### The elastic constant C44 and maximum zone-centre phonon frequency without LO shift of crystals of space group P-6m2

For 8 crystals of space group P-6m2, the elastic constant C44 and maximum zone-centre phonon frequency without LO shift were calculated with r2SCAN using the unnamed code, and the results are collected in the following table.

```
crystal    C44 (GPa)  max. phonon at Γ, no LO shift (cm⁻¹)
Hf3MoN4           83                                   620
Ni3Cu3Sn2         59                                   246
WMo2C3           281                                   716
Mo2GeC           197                                   569
TiTaN2           123                                   689
Al3Cd             30                                   321
CuRu3             92                                   280
HfMo3N4          112                                   634
```

A tendency can be seen for the maximum zone-centre phonon frequency without LO shift to be higher in crystals whose elastic constant C44 is higher. Compared with HfMo3N4, Mo2GeC has the higher elastic constant C44 (197 GPa against 112 GPa). Even so, its maximum zone-centre phonon frequency without LO shift is lower: 569 cm⁻¹ against 634 cm⁻¹. Taken on their own, the 4 crystals that contain molybdenum give a mean maximum zone-centre phonon frequency without LO shift of 635 cm⁻¹, against 384 cm⁻¹ for the rest. The maximum zone-centre phonon frequency without LO shift spans from 246 cm⁻¹ for Ni3Cu3Sn2 up to 716 cm⁻¹ for WMo2C3.